Below are the minimum direct gaps of 6 crystals of space group R-3m. They were calculated with r2SCANh. The program was the unnamed code. The crystal structures had been relaxed beforehand with a different method, r2SCAN. Mean atomic mass comes directly from the formula. The calculations do not produce it.

| crystal | minimum direct gap (eV) | mean atomic mass (u) |
|---|---|---|
| Ge3Sn3N8 | 2.1 | 49.01 |
| Zr3Ge3N8 | 2.6 | 43.12 |
| Ge8Te4SeS3 | 0.6 | 79.16 |
| GaCuO2 | 3.3 | 41.32 |
| Pb8Te4SeS3 | 1.2 | 146.45 |
| AlAgO2 | 4.1 | 41.71 |

The table shows a tendency. The mean atomic mass mostly falls as the minimum direct gap grows. Compare Pb8Te4SeS3 with Ge8Te4SeS3. The minimum direct gap is larger for Pb8Te4SeS3 (1.2 eV against 0.6 eV). The mean atomic mass is higher for Pb8Te4SeS3 (146.45 u against 79.16 u). This runs against the tendency. Consider the 3 crystals that contain germanium. Their minimum direct gap has a mean of 1.8 eV. The other crystals have a mean minimum direct gap of 2.9 eV. No crystal in the table has a minimum direct gap above that of AlAgO2, which is 4.1 eV. None has a minimum direct gap below that of Ge8Te4SeS3, which is 0.6 eV.